This memo reports the elastic constant C13, elastic constant C12, volume per atom and Poisson's ratio of 17 crystals that contain tungsten. All values were calculated with PBEsol using the unnamed code.

| crystal | C13 (GPa) | C12 (GPa) | volume per atom (Å³) | Poisson's ratio |
|---|---|---|---|---|
| TaWO4 (I-4m2) | 34 | 99.5 | 11.125 | 0.2859 |
| ZrAlWC (P-6m2) | 117 | 94.3 | 14.743 | 0.2412 |
| AlWAsC (P3m1) | 105 | 150.8 | 15.814 | 0.3660 |
| W3Mo (P4/mmm) | 201 | 230.1 | 15.602 | 0.2946 |
| TaW2Mo (P4mm) | 183 | 184.2 | 15.999 | 0.3035 |
| NbWO4 (I-4m2) | 36 | 98.0 | 11.095 | 0.2825 |
| CuRuW2 (I4/mmm) | 224 | 299.3 | 14.048 | 0.3458 |
| ZrWSi (P3m1) | 142 | 106.0 | 17.712 | 0.3931 |
| TaW2Mo3 (P4/mmm) | 170 | 178.0 | 15.769 | 0.2967 |
| Al2W3Mo3 (R32) | 175 | 155.0 | 15.034 | 0.2676 |
| Nb5Cr4W (P4/mmm) | 148 | 147.4 | 14.820 | 0.3670 |
| TaWGe4 (P4/mmm) | 91 | 140.2 | 15.359 | 0.1896 |
| TaCuW2 (P4mm) | 189 | 203.9 | 15.146 | 0.3157 |
| NbWSi4 (P4/mmm) | 105 | 147.2 | 13.875 | 0.1782 |
| W3MoN4 (P-6m2) | 267 | 205.0 | 10.025 | 0.3121 |
| AlRuWC (P-6m2) | 167 | 159.5 | 12.106 | 0.3255 |
| Rb3W2Cl9 (P6_3/mmc) | 8 | 9.1 | 26.798 | 0.2741 |

In general, crystals with a higher elastic constant C13 also have a higher elastic constant C12, although the relation is not strict. The tendency is not followed by ZrAlWC and TaWGe4. Here ZrAlWC has the higher elastic constant C13, 117 GPa compared with 91 GPa, while its elastic constant C12 of 94.3 GPa is lower than the value of 140.2 GPa for TaWGe4. A second exception is given by ZrWSi and AlWAsC. Of the two, the higher elastic constant C13 belongs to ZrWSi (142 GPa, against 105 GPa for AlWAsC), while its elastic constant C12 of 106.0 GPa is nonetheless lower than the 150.8 GPa of AlWAsC.